The table holds calculated densities for 8 crystals of space group I4/mmm. The method was PBE, and the program was the unnamed code. Note the mean atomic mass column. It is taken from the formula, not from the calculations.

| crystal | density (g/cm³) | mean atomic mass (u) |
|---|---|---|
| AuRe2 | 19.7 | 189.80 |
| Hf3AlN4 | 11.5 | 77.31 |
| GaIn3Sb2N2 | 7.0 | 85.71 |
| Ga | 6.1 | 69.72 |
| Sb2P3H | 4.1 | 56.24 |
| Al2B3N5 | 3.8 | 15.64 |
| CrTlF4 | 3.8 | 55.39 |
| Sc3BP2 | 3.3 | 34.60 |

The mean atomic mass and the density mostly rise together. A crystal with a higher mean atomic mass usually has a higher density. The trend fails for GaIn3Sb2N2 and Hf3AlN4. Their mean atomic mass values are 85.71 u and 77.31 u. Their density values are 7.0 g/cm³ and 11.5 g/cm³. The density of GaIn3Sb2N2 is lower, although its mean atomic mass is higher.

The heavier atoms of GaIn3Sb2N2 would raise its density. But its volume per atom is 20.48 Å³, compared with 11.16 Å³ for Hf3AlN4. As density is mean atomic mass over volume per atom, the larger volume makes GaIn3Sb2N2 the less dense of the two. Of all the crystals, AuRe2 has the highest density. It is 19.7 g/cm³. At the other end stands Sc3BP2, with 3.3 g/cm³.